## Computed electron affinity, minimum direct gap and ionisation energy, films with (001) faces

I used VASP with HSE06 to calculate the electron affinity, minimum direct gap and ionisation energy of the 10 films with (001) faces in this table. Before these calculations I had relaxed all crystal structures with PBEsol.

```
crystal      crystal structure                     film  electron affinity (eV)  minimum direct gap (eV)  ionisation energy (eV)
NaAsF6(001)              Fm-3m                    4.0 Å                   3.435                      7.9                  11.283
CO2(001)              P4_12_12                    5.6 Å                   2.969                      7.6                  10.481
KF(001)              rock salt                   10.6 Å                   0.828                      6.7                   7.550
NaTaO3(001)               Pnma                    5.5 Å                   2.189                      5.1                   7.195
MgO(001)             rock salt                   16.8 Å                   1.352                      5.0                   6.380
KI(001)                      –   10 Å, K at the surface                   1.395                      5.0                   6.408
Cs2KI3(001)                  –  10 Å, Cs at the surface                   0.931                      4.5                   5.457
SnS2(001)                Fd-3m                    5.2 Å                   4.269                      2.3                   6.569
PbS(001)             rock salt                   14.8 Å                   3.361                      1.2                   4.599
CaMgSi(001)               Pnma                    8.2 Å                   2.258                      0.5                   2.765
```

The electron affinity ranges from 0.828 eV for KF(001) to 4.269 eV for SnS2(001). There is no clear tendency linking electron affinity and ionisation energy among these entries. I split the table: the 3 crystals that contain potassium average 1.051 eV in electron affinity, the remaining ones 2.833 eV.